**A table of crystals of four elements with their volume per atom, band gap and formation energy**

In this exercise we look at 8 crystals of four elements. For each one, the volume per atom, band gap and formation energy were calculated with vdW-DF-C09, using SIESTA 5.4.2.

```json
[
  {"crystal": "GeSnBi4Se8", "structure": "C2/m", "volume per atom (Å³)": 27.36, "band gap (eV)": 0.19, "formation energy (eV/atom)": -0.421},
  {"crystal": "GaSb3Te2Se4", "structure": "Cm", "volume per atom (Å³)": 27.29, "band gap (eV)": 0.00, "formation energy (eV/atom)": -0.260},
  {"crystal": "AlInTeSe2", "structure": "R3m", "volume per atom (Å³)": 25.17, "band gap (eV)": 0.00, "formation energy (eV/atom)": -0.543},
  {"crystal": "ScGe2SbS5", "structure": "P3m1", "volume per atom (Å³)": 21.12, "band gap (eV)": 0.63, "formation energy (eV/atom)": -0.932},
  {"crystal": "TaNb2AsO10", "structure": "Pm", "volume per atom (Å³)": 13.48, "band gap (eV)": 0.00, "formation energy (eV/atom)": -2.342},
  {"crystal": "Ca2TiSnO6", "structure": "Fm-3m", "volume per atom (Å³)": 12.36, "band gap (eV)": 3.24, "formation energy (eV/atom)": -2.851},
  {"crystal": "La2ScAlO6", "structure": "R-3", "volume per atom (Å³)": 11.98, "band gap (eV)": 4.30, "formation energy (eV/atom)": -3.756},
  {"crystal": "MnAlCoSi", "structure": "F-43m", "volume per atom (Å³)": 11.07, "band gap (eV)": 0.00, "formation energy (eV/atom)": -0.463}
]
```

The mean band gap is 2.51 eV for the 3 crystals that contain oxygen and 0.16 eV for those that do not. Comparing the columns, crystals with a larger band gap mostly have a lower formation energy. An exception appears with GeSnBi4Se8 and TaNb2AsO10. Although GeSnBi4Se8 has the larger band gap (0.19 eV against 0.00 eV), its formation energy of -0.421 eV/atom is higher than the -2.342 eV/atom of TaNb2AsO10.